## Calculated values of surface energy and mean nearest-neighbour distance for films with (100) faces

Calculations with MACE-MPA-0, performed in MACE, yield the surface energy and mean nearest-neighbour distance of the 9 films with (100) faces listed below.

| crystal | crystal structure | film | surface energy (J/m²) | mean nearest-neighbour distance (Å) |
|---|---|---|---|---|
| MgHg4S5(100) | I-4m2 | 6.2 Å | 0.26 | 2.5115 |
| BaPbO3(100) | I4/mcm | 9.0 Å | 0.67 | 2.2551 |
| HfTiO4(100) | C2/m | 12.1 Å | 0.73 | 1.9250 |
| LaScO3(100) | Pnma | 8.7 Å | 1.04 | 2.1236 |
| Ni2CuSn(100) | Ama2 | 6.4 Å | 1.18 | 2.5598 |
| NbWSi4(100) | C2/m | 12.1 Å | 1.97 | 2.5956 |
| Co6Pd(100) | C2/m | 4.2 Å | 2.23 | 2.4054 |
| Co6Ir(100) | C2/m | 12.4 Å | 2.32 | 2.4565 |
| FeNi(100) | P4/nmm | 7.5 Å | 2.60 | 2.4238 |

With respect to the mean nearest-neighbour distance, the extremes are NbWSi4(100) at 2.5956 Å and HfTiO4(100) at 1.9250 Å. No systematic dependence of the mean nearest-neighbour distance on the surface energy can be discerned among the crystals listed.